Below are the calculated volume per atom, maximum zone-centre phonon frequency without LO shift and density of 9 crystals of two elements. All values come from Tersoff calculations in LAMMPS 22 Jul 2025.

```
crystal	structure	volume per atom (Å³)	max. phonon at Γ, no LO shift (cm⁻¹)	density (g/cm³)
SiO2	Imma	19.71	1239.94	1.687
SiO2	I-42d	15.94	1230.41	2.087
Si11Ge	Pmm2	20.23	533.13	2.610
Si7Ge	Pmm2	20.33	531.12	2.748
Si3Ge2	C2/m	21.02	525.23	3.627
Si7Ge5	P3m1	21.06	521.27	3.677
SiGe5	I-4m2	22.16	433.21	4.886
GaAs	Pa-3	20.87	317.11	5.755
GaN	zinc blende	11.38	787.53	6.109
```

The density and the maximum zone-centre phonon frequency without LO shift tend to run in opposite directions: a higher density usually comes with a lower maximum zone-centre phonon frequency without LO shift. GaN does not follow this tendency: its density is higher than that of Si3Ge2 (6.109 g/cm³ compared with 3.627 g/cm³), yet its maximum zone-centre phonon frequency without LO shift is higher (787.53 cm⁻¹ compared with 525.23 cm⁻¹). Of the crystals listed, GaN has the highest density (6.109 g/cm³) and SiO2 (Imma) the lowest (1.687 g/cm³).